Here we compare 14 crystals of space group Pm-3m that contain sulfur by their band gaps. The values are not measured but calculated, with PBEsol in FLEUR MaX-R8.1. The mean atomic mass is not a result of the calculations. It follows directly from the chemical formula. As a rule, band gaps from PBEsol fall below the measured values.

```
crystal  band gap (eV)  mean atomic mass (u)
Pb4TeS3           0.00                   132
La4Te3S           0.00                   121
BaCa3S4           1.89                    48
La4TeS3           0.00                    97
Na8Se3S           2.09                    38
Ba3CaS4           2.06                    73
Hg3PbS4           0.00                   117
Ba3SnS4           0.92                    82
Li8SO3            3.22                    11
HgPb3S4           0.00                   119
Ba4SO3            1.80                    79
Sr4SeS3           2.23                    66
S                 0.00                    32
Ba3MgS4           0.77                    71
```

- The 3 crystals that contain lead have a mean band gap of 0.00 eV, the others one of 1.36 eV.
- There is a tendency for mean atomic mass and band gap to run in opposite directions: a higher mean atomic mass generally comes with a smaller band gap.
- Compare Ba4SO3 with S. The mean atomic mass of Ba4SO3 is 79 u, that of S 32 u, and yet the band gap of Ba4SO3 (1.80 eV) is larger than that of S (0.00 eV).